What follows are the calculated band gap, mean nearest-neighbour distance and density of 7 crystals that contain tellurium. The method was PBEsol, and the program was SIESTA.

| crystal | band gap (eV) | mean nearest-neighbour distance (Å) | density (g/cm³) |
|---|---|---|---|
| GaAuHg2Te4 (I-4) | 0.0 | 2.71 | 7.69 |
| Mg2Zn3Cd2HgTe8 (Cm) | 1.0 | 2.71 | 5.47 |
| CoCu2SnTe4 (C2) | 0.0 | 2.54 | 6.27 |
| CdPbTe2 (Imma) | 0.0 | 3.06 | 7.93 |
| Zn3TeS2 (I-4m2) | 1.2 | 2.41 | 4.79 |
| Cd4TeSe3 (P-43m) | 0.5 | 2.67 | 5.66 |
| Mg5Te4Se (I-4) | 2.3 | 2.70 | 3.65 |

The band gap and the density mostly pull in opposite directions. A larger band gap usually comes with a lower density.